## Reading a table of mean nearest-neighbour distance and density of states near the Fermi level for films with (001) faces

We calculated the mean nearest-neighbour distance and density of states near the Fermi level of 9 films with (001) faces with PW91, running the calculations in VASP 6.6.1. The table gathers the results.

| crystal | crystal structure | film | mean nearest-neighbour distance (Å) | DOS within 0.2 eV of the Fermi level (states/eV per atom) |
|---|---|---|---|---|
| AlNi(001) | P2_13 | 9.3 Å | 2.4087 | 0.4 |
| NbSi2(001) | I4/mmm | 4.1 Å | 2.5092 | 0.7 |
| WSi2(001) | – | 12 Å, Si at the surface | 2.5752 | 0.5 |
| W3Si4Ge2(001) | – | 12 Å, Ge at the surface | 2.6245 | 0.7 |
| W3Si4As2(001) | – | 12 Å, As at the surface | 2.6360 | 0.7 |
| W2Mo(001) | Fmmm | 13.4 Å | 2.7039 | 0.7 |
| Cu2Au2SnSb(001) | – | 13 Å, Sb at the surface | 2.7378 | 0.4 |
| InCu2Au2Sn(001) | – | 13 Å, In at the surface | 2.7519 | 0.5 |
| CuAuSn(001) | – | 13 Å, Sn at the surface | 2.7543 | 0.5 |

For mean nearest-neighbour distance, the table runs from 2.4087 Å for AlNi(001) up to 2.7543 Å for CuAuSn(001). If you look for a link between mean nearest-neighbour distance and density of states near the Fermi level here, you will not find a clear one.